Crystals that contain germanium: calculated bulk modulus, Poisson's ratio and shear modulus

The bulk modulus, Poisson's ratio and shear modulus of 10 crystals that contain germanium are tabulated below. I obtained them from calculations with MACE-MPA-0+D3(BJ), carried out in MACE 0.3.16.

\begin{tabular}{lrrrr}
\hline
crystal & structure & bulk modulus (GPa) & Poisson's ratio & shear modulus (GPa) \\
\hline
GeS2 & P4\_2/nmc & 17.88 & 0.272 & 10 \\
Si3GeS8 & I-42m & 26.60 & 0.260 & 15 \\
TiGeN2O & Cc & 38.41 & 0.180 & 31 \\
In2GeSnO7 & Cm & 98.65 & 0.316 & 41 \\
Ba2SiGeN4 & I-4 & 114.42 & 0.316 & 48 \\
Mg3ZnGe2O8 & P-3m1 & 116.97 & 0.324 & 47 \\
MgGeN2 & R3m & 130.58 & 0.286 & 65 \\
HfGe5N4O6 & Cm & 153.85 & 0.305 & 69 \\
GeC & zinc blende & 179.30 & 0.242 & 112 \\
HfGeO4 & Cmmm & 202.38 & 0.278 & 105 \\
\hline
\end{tabular}

The data show a positive link between shear modulus and bulk modulus, although some crystals may not follow it. I find that Ba2SiGeN4 and Mg3ZnGe2O8 break the tendency. Ba2SiGeN4 has the higher shear modulus (48 GPa to 47 GPa), while its bulk modulus, 114.42 GPa, is lower than that of Mg3ZnGe2O8, 116.97 GPa. The bulk modulus ranges from 17.88 GPa for GeS2 to 202.38 GPa for HfGeO4.